### Results for crystals that contain aluminium: volume per atom, density of states near the Fermi level and density

For 12 crystals that contain aluminium, the table shows volume per atom, density of states near the Fermi level and density. These are results of revPBE calculations run in VASP. Mean atomic mass is taken from the formula rather than calculated.

<table>
<tr><th>crystal</th><th>structure</th><th>mean atomic mass (u)</th><th>volume per atom (Å³)</th><th>DOS within 0.2 eV of the Fermi level (states/eV per atom)</th><th>density (g/cm³)</th></tr>
<tr><td>AlB2</td><td>P6/mmm</td><td>16</td><td>8.7</td><td>0.1</td><td>3.1</td></tr>
<tr><td>Al2CoCu</td><td>I4/mmm</td><td>44</td><td>12.7</td><td>0.5</td><td>5.8</td></tr>
<tr><td>Al2CoRu</td><td>I4/mmm</td><td>53</td><td>12.8</td><td>0.5</td><td>6.9</td></tr>
<tr><td>Zr2AlC</td><td>P6_3/mmc</td><td>55</td><td>17.7</td><td>0.3</td><td>5.2</td></tr>
<tr><td>AlRu</td><td>CsCl type</td><td>64</td><td>13.7</td><td>0.8</td><td>7.8</td></tr>
<tr><td>AlRh</td><td>WC type</td><td>65</td><td>14.5</td><td>0.7</td><td>7.4</td></tr>
<tr><td>AlAg</td><td>WC type</td><td>67</td><td>17.3</td><td>0.3</td><td>6.5</td></tr>
<tr><td>Al2CoIr</td><td>I4/mmm</td><td>76</td><td>13.0</td><td>0.4</td><td>9.8</td></tr>
<tr><td>ZrAlWC</td><td>P-6m2</td><td>79</td><td>15.3</td><td>0.6</td><td>8.5</td></tr>
<tr><td>TiAl2W3C2</td><td>P3m1</td><td>85</td><td>13.5</td><td>0.4</td><td>10.4</td></tr>
<tr><td>HfAlWC</td><td>P-6m2</td><td>100</td><td>14.9</td><td>0.5</td><td>11.1</td></tr>
<tr><td>AlPt</td><td>CsCl type</td><td>111</td><td>14.9</td><td>0.3</td><td>12.4</td></tr>
</table>

As a rule, though with exceptions, a crystal with a higher density here also has a higher mean atomic mass. One exception: AlRu has a higher density than AlAg, 7.8 g/cm³ against 6.5 g/cm³, but a lower mean atomic mass, 64 u against 67 u. Why is AlAg less dense than AlRu when its atoms are heavier? They take up more room, at 17.3 Å³ per atom against 13.7 Å³. Density is mean atomic mass over volume per atom, and here the volume wins. Of the crystals listed, AlPt has the highest density (12.4 g/cm³). The lowest belongs to AlB2 (3.1 g/cm³). Densities calculated with revPBE are usually slightly too low, because the volumes are slightly too large.